# Computed density of states near the Fermi level and formation energy for a set of crystals of space group Amm2

The table lists 15 crystals of space group Amm2 with their density of states near the Fermi level and formation energy, calculated with r2SCAN in GPAW. The mean atomic mass is not a calculated result. It follows from the formula.

\begin{tabular}{lrrr}
\hline
crystal & DOS within 0.2 eV of the Fermi level (states/eV per atom) & formation energy (eV/atom) & mean atomic mass (u) \\
\hline
ZrV3CN3 & 0.4 & -1.1163 & 37 \\
Al3NiCuRh & 0.3 & -0.6841 & 51 \\
RuWO5 & 0.2 & -1.6987 & 52 \\
HfTi3N2 & 0.4 & -1.3973 & 58 \\
TaNb4CN4 & 0.3 & -1.1367 & 62 \\
TiWMoSi3 & 0.1 & -0.2873 & 69 \\
TaVWN3 & 0.4 & -0.9380 & 76 \\
NiCu5Sn2 & 0.4 & 0.0019 & 77 \\
ZrNbCu2 & 0.8 & 0.0283 & 78 \\
PdWMoSi3 & 0.7 & 0.0112 & 78 \\
In2Cu3Sn & 0.3 & 0.1498 & 90 \\
Ni5IrWMo & 0.7 & -0.0761 & 96 \\
Cu5IrWMo & 0.6 & 0.2460 & 99 \\
TaWMoAs3 & 0.5 & -0.2700 & 114 \\
Cu3Au3Sn2 & 0.3 & 0.0265 & 127 \\
\hline
\end{tabular}

The highest formation energy in the table is found for Cu5IrWMo (0.2460 eV/atom), the lowest for RuWO5 (−1.6987 eV/atom). A tendency is seen for the formation energy to be higher in crystals whose mean atomic mass is higher. An exception is TaWMoAs3: its mean atomic mass is higher than that of ZrNbCu2 (114 u against 78 u), yet its formation energy is lower (−0.2700 eV/atom against 0.0283 eV/atom). A mean formation energy of −1.1471 eV/atom is found for the 4 crystals that contain nitrogen, against −0.2320 eV/atom for the rest. Al3NiCuRh and RuWO5 have nearly the same mean atomic mass (51 u and 52 u) but clearly different formation energies (−0.6841 eV/atom and −1.6987 eV/atom).